Calculated net spin moment per atom and volume per atom across crystals of space group P6_3/mmc

The table below lists net spin moment per atom and volume per atom for 8 crystals of space group P6_3/mmc, all calculated with LDA in VASP 6.6.1.

\begin{tabular}{lrr}
\hline
crystal & net moment per atom (μB) & volume per atom (Å³) \\
\hline
SmTe & 2.989 & 38.9 \\
TiClF & 0.249 & 18.3 \\
EuCuP & 2.324 & 17.9 \\
Zr2Fe3Ge & 0.582 & 13.8 \\
EuMg2Cu9 & 0.579 & 13.8 \\
TiFe2 & 0.245 & 11.5 \\
MnFeGe & 0.839 & 11.4 \\
CaMnO3 & 0.592 & 10.5 \\
\hline
\end{tabular}

The largest volume per atom in the table belongs to SmTe (38.9 Å³), the smallest to CaMnO3 (10.5 Å³). There is no obvious pattern linking the volume per atom to the net spin moment per atom in these results.

Measured volumes are usually slightly larger than those from LDA. The densities here are therefore likely slightly too high.